Listed below are 12 crystals that contain arsenic. For each, the effective hole mass and density were obtained by calculation with rSCAN in GPAW 26.7.0.

```
crystal       structure  hole mass (mₑ)  density (g/cm³)
Ga2AsP               Cm             0.2            4.698
AlGa2As2P         I-4m2             0.2            4.351
Al4AsP3           I-42m             0.3            2.720
Al2Ga2AsP3           Pm             0.2            3.557
Al2InSbAs2        I-4m2             0.2            4.563
Al6SbAs2P3         P3m1             0.3            3.220
Al3As2P          Cmc2_1             0.4            3.285
BAs         zinc blende             0.2            5.203
AlIn2As3          I-4m2             0.1            5.046
AlAs        zinc blende             0.3            3.696
YAlAs2             P3m1             1.3            3.919
B2SbAs              R3m             0.2            5.724
```

The effective hole mass and the density tend to move in opposite directions across the table. A counterexample is provided by YAlAs2 and Al4AsP3. The effective hole mass is 1.3 mₑ for YAlAs2 and 0.3 mₑ for Al4AsP3, so that of YAlAs2 is larger. The density is 3.919 g/cm³ for YAlAs2 and 2.720 g/cm³ for Al4AsP3, so that of YAlAs2 is higher.

Likewise, B2SbAs has a larger effective hole mass than AlIn2As3, at 0.2 mₑ compared with 0.1 mₑ, but the density of B2SbAs (5.724 g/cm³) is higher than that of AlIn2As3 (5.046 g/cm³). The highest density in the table belongs to B2SbAs, with 5.724 g/cm³, and the lowest to Al4AsP3, with 2.720 g/cm³.